## Calculated distance to the site's neighbours and change in volume per atom of iron-doped crystals

In the table, calculated values of the distance to the site's neighbours and change in volume per atom are given for 9 iron-doped crystals. The calculations were performed with UPET 0.3.1 at the PET-OMat-S+D3(BJ) level.

| crystal | crystal structure | defect | mean distance to neighbours (Å) | change in volume (%) |
|---|---|---|---|---|
| WMoSe4 | P-6m2 | Fe-doped, cell of 24 atoms | 2.45 | −1.0 |
| Ba2HfTiO6 | Fm-3m | Fe-doped, cell of 40 atoms | 2.02 | −0.1 |
| GaSe | P6_3/mmc | Fe-doped, cell of 32 atoms | 2.41 | −0.6 |
| InAs | wurtzite | Fe-doped, cell of 36 atoms | 2.41 | −1.8 |
| Ga3InSe2S2 | P3m1 | Fe-doped, cell of 32 atoms | 2.45 | −0.5 |
| W4SeS7 | P3m1 | Fe-doped, cell of 48 atoms | 2.32 | −0.7 |
| BP | wurtzite | Fe-doped, cell of 36 atoms | 2.10 | 1.8 |
| GaInSe2 | P3m1 | Fe-doped, cell of 32 atoms | 2.46 | −0.5 |
| CoGe | P2_13 | Fe-doped, cell of 32 atoms | 2.62 | 0.0 |

Of all entries, Fe-doped BP has the largest change in volume per atom and Fe-doped InAs the smallest, with 1.8 % and −1.8 % respectively. No systematic dependence of the distance to the site's neighbours on the change in volume per atom can be discerned from these data.